The volume per atom and longitudinal speed of sound of crystals of 5 elements

This section treats 9 crystals of 5 elements. The table gives their volume per atom and longitudinal speed of sound, each computed with SevenNet-0 in SevenNet.

| crystal | structure | volume per atom (Å³) | longitudinal speed of sound (km/s) |
|---|---|---|---|
| MgAl3GaCdO8 | R3m | 10.56 | 7.4 |
| Zr2Hf2TiAlN6 | C2 | 11.24 | 7.0 |
| YAl2Ga2InN6 | Cm | 13.16 | 6.7 |
| YScTaNbO8 | P2 | 12.65 | 5.9 |
| ZrHf3WMoN6 | R3 | 11.23 | 5.6 |
| Al5CoCuPt2Ir | Pm | 13.69 | 4.1 |
| MgCd4HgSeS5 | Cm | 26.50 | 3.8 |
| Li2MgSnSe3S | Pc | 25.54 | 3.6 |
| MnCu4HgGe2Te8 | Amm2 | 28.91 | 3.3 |

On the whole, the volume per atom falls as the longitudinal speed of sound rises, although the trend admits exceptions. Compare YAl2Ga2InN6 with ZrHf3WMoN6. The longitudinal speed of sound of YAl2Ga2InN6 is higher (6.7 km/s against 5.6 km/s), while its volume per atom is larger (13.16 Å³ against 11.23 Å³). For the 4 crystals that contain aluminium, the longitudinal speed of sound averages 6.3 km/s. The remaining crystals average 4.4 km/s. For the longitudinal speed of sound, MgAl3GaCdO8 marks the upper end of the table at 7.4 km/s, and MnCu4HgGe2Te8 marks the lower end at 3.3 km/s.